# Computed effective electron mass and band gap, crystals that contain aluminium

Below are effective electron mass and band gap for 7 crystals that contain aluminium. All values come from rev-vdW-DF2 calculations run in VASP 6.6.1.

| crystal | electron mass (mₑ) | band gap (eV) |
|---|---|---|
| AlIn7Se8 (Cm) | 0.1 | 0.38 |
| AlSnTe3 (P-31m) | 0.1 | 0.32 |
| AlCoAs2O6 (Pmm2) | 0.3 | 0.36 |
| Mg2Al2Te2S3 (P-3m1) | 0.3 | 2.07 |
| AlB4PN4 (Cm) | 0.5 | 0.53 |
| AlGaB2N4 (Pmm2) | 0.5 | 2.50 |
| YAlBN3 (P3m1) | 0.6 | 0.32 |

No consistent trend connects the band gaps to the effective electron masses in this set.